Calculated elastic constant C13, Young's modulus and transverse speed of sound for crystals of space group P4/mmm

The table lists elastic constant C13, Young's modulus and transverse speed of sound for 19 crystals of space group P4/mmm. All values were calculated with PET-OMat-S in UPET.

```
crystal	C13 (GPa)	Young's modulus (GPa)	transverse speed of sound (km/s)
Ti4CN3	135	427.5	5.77
Sc3GaN4	122	327.6	5.29
Ba2ScTaO6	78	224.5	3.64
Co2RhRu	140	293.3	3.33
TaCo2Rh	172	339.4	3.24
Ti2Ru3W	171	279.4	3.13
Al3AuRu2	92	221.2	3.06
NiIr3	212	424.7	2.95
ZrHfSiC	66	176.6	2.91
TaFePb2O6	98	201.7	2.89
Fe3Pd2Pt	124	204.1	2.63
Ti3Ni2Mo	99	123.2	2.56
FePd3	106	147.6	2.30
HfTaSi2	41	126.7	2.22
Ta2NbMo3	155	160.3	2.19
Y2CoAg	52	82.9	2.18
Mn2Pd5Pt	128	141.3	2.14
CuPd2Sn	117	122.6	2.09
Ba2MnHgO4	10	49.8	1.81
```

The transverse speed of sound and the Young's modulus tend to rise together. Crystals with a higher transverse speed of sound mostly have a higher Young's modulus. Ba2ScTaO6 goes against this trend. Its transverse speed of sound is higher than that of NiIr3, 3.64 km/s against 2.95 km/s. Yet its Young's modulus is lower, 224.5 GPa against 424.7 GPa.

The tendency also breaks for Ti3Ni2Mo and Ta2NbMo3. Ti3Ni2Mo leads in transverse speed of sound with 2.56 km/s to 2.19 km/s. Its Young's modulus of 123.2 GPa is nonetheless lower than the 160.3 GPa found for Ta2NbMo3. NiIr3 and ZrHfSiC have nearly the same transverse speed of sound: 2.95 km/s and 2.91 km/s. Their Young's moduli differ clearly: 424.7 GPa and 176.6 GPa.